The values in the following table are the volume per atom and elastic constant C12 of 13 crystals of space group I4/mmm. I obtained them from PBEsol calculations carried out in VASP.

| crystal | volume per atom (Å³) | C12 (GPa) |
|---|---|---|
| K2Na2I2O | 30.4 | 2.74 |
| Al2InN3 | 10.0 | 56.50 |
| NiRu2Si6 | 14.2 | 152.48 |
| CsO2 | 22.3 | 25.62 |
| PtBi2 | 24.3 | 70.83 |
| TlCu2Se2 | 20.2 | 32.42 |
| Sc4InN5 | 11.5 | 89.73 |
| CsAuI3 | 39.6 | 18.51 |
| W2MoSi6 | 13.4 | 126.16 |
| TiV2N3 | 8.8 | 249.61 |
| Hf2NbC3 | 11.8 | 173.75 |
| YSc2N3 | 12.3 | 92.61 |
| Rb2PtH4 | 20.3 | 11.12 |

A larger volume per atom mostly goes with a lower elastic constant C12 in this table. Compare NiRu2Si6 and Al2InN3. Although the volume per atom of NiRu2Si6 (14.2 Å³) is larger than that of Al2InN3 (10.0 Å³), the elastic constant C12 of NiRu2Si6 (152.48 GPa) is higher than that of Al2InN3 (56.50 GPa). The elastic constant C12 ranges from 2.74 GPa for K2Na2I2O to 249.61 GPa for TiV2N3.